For 7 single layers, the density of states near the Fermi level and maximum atomic spin moment were computed at the PBE level with CP2K 2026.2. The table gives the results. All crystals entered the calculations in structures previously relaxed with PBEsol.

```
crystal	DOS within 0.2 eV of the Fermi level (states/eV per atom)	max. spin moment of an atom (μB)
NiPd5Br2	2.3	0.000
IrRuCl6	0.8	0.695
VBiSb2Br2	0.8	1.896
Fe2BiCl	0.5	2.598
HfVTe2Se2	0.5	1.849
Sr2CoI2O2	0.3	2.326
Sr2FeI2O2	0.3	3.378
```

Of all entries, Sr2FeI2O2 has the largest maximum atomic spin moment, 3.378 μB, and NiPd5Br2 the smallest, 0.000 μB. Crystals with a higher density of states near the Fermi level mostly have a smaller maximum atomic spin moment. An exception appears between VBiSb2Br2 (density of states near the Fermi level 0.8 states/eV per atom, maximum atomic spin moment 1.896 μB) and HfVTe2Se2 (density of states near the Fermi level 0.5 states/eV per atom, maximum atomic spin moment 1.849 μB). The density of states near the Fermi level is higher for VBiSb2Br2, but its maximum atomic spin moment is larger.